Minimum direct gaps across crystals that contain hafnium

Below are minimum direct gaps of 10 crystals that contain hafnium. None of the values is measured. They were computed in VASP with LDA. Before these calculations, each structure was relaxed with PBEsol. The formula determines the mean atomic mass. No calculation was involved.

```
crystal,mean atomic mass (u),minimum direct gap (eV)
HfTiO4 (P2_1),48.39,2.473
HfSn3O8 (Pmmm),55.22,1.008
ZrHfO4 (Pnc2),55.62,4.375
ZrHfO4 (C2/m),55.62,4.259
ZrHfO4 (I4_1/a),55.62,4.206
HfCu2WO6 (R-3),58.54,0.561
Ba2HfTiO6 (P4mm),59.70,2.425
Lu2MgHfO6 (R3),64.87,4.466
Ba2Hf7O16 (R-3),71.20,4.193
HfTiPb2O6 (Pmm2),73.68,2.272
```

The largest minimum direct gap belongs to Lu2MgHfO6, at 4.466 eV. The smallest belongs to HfCu2WO6, at 0.561 eV. Knowing the mean atomic mass of a crystal here says little about its minimum direct gap. HfSn3O8 and ZrHfO4 (Pnc2) match closely in mean atomic mass (55.22 u, 55.62 u). They part clearly in minimum direct gap (1.008 eV, 4.375 eV). Split the table by whether the crystals contain zirconium. The 3 that do average 4.280 eV in minimum direct gap. The rest average 2.485 eV.

The results do not establish that every crystal can be made. Some exist only on paper.